Here you will find 8 films with (010) faces that contain sulfur, each with its electron affinity, ionisation energy, surface energy and band gap as calculated in CP2K at the LDA level.

| crystal | crystal structure | film | electron affinity (eV) | ionisation energy (eV) | surface energy (J/m²) | band gap (eV) |
|---|---|---|---|---|---|---|
| GeSnS2(010) | Cm | 7.8 Å | 4.02 | 4.761 | 0.346 | 0.74 |
| SnPb2S3(010) | Immm | 8.8 Å | 3.82 | 4.311 | 0.388 | 0.49 |
| Zn3Hg2SeS4(010) | Imm2 | 4.0 Å | 3.76 | 5.311 | 0.412 | 1.55 |
| Ge2TeS(010) | Cm | 11.9 Å | 4.22 | 4.950 | 0.431 | 0.73 |
| BiSbTe2S(010) | Pm | 14.7 Å | 4.58 | 4.963 | 0.455 | 0.38 |
| Ge3TeSeS(010) | Cm | 5.9 Å | 4.27 | 4.941 | 0.520 | 0.67 |
| SnS(010) | Pnma | 6.0 Å | 4.45 | 5.175 | 0.598 | 0.73 |
| Ga2S3(010) | Cc | 9.5 Å | 4.29 | 6.077 | 0.644 | 1.78 |

Of all the crystals listed, Ga2S3(010) comes out with the highest surface energy (0.644 J/m²), while GeSnS2(010) has the lowest (0.346 J/m²). As a rule, the surface energy and the electron affinity go up together here, though not in every case. Zn3Hg2SeS4(010) does not fit this tendency. Its surface energy is higher than that of GeSnS2(010) (0.412 J/m² against 0.346 J/m²), yet its electron affinity is smaller (3.76 eV against 4.02 eV). Likewise, Ga2S3(010) does not follow the pattern relative to BiSbTe2S(010). Its surface energy is higher (0.644 J/m², compared with 0.455 J/m² for BiSbTe2S(010)), and yet its electron affinity of 4.29 eV is smaller than the value of 4.58 eV for BiSbTe2S(010).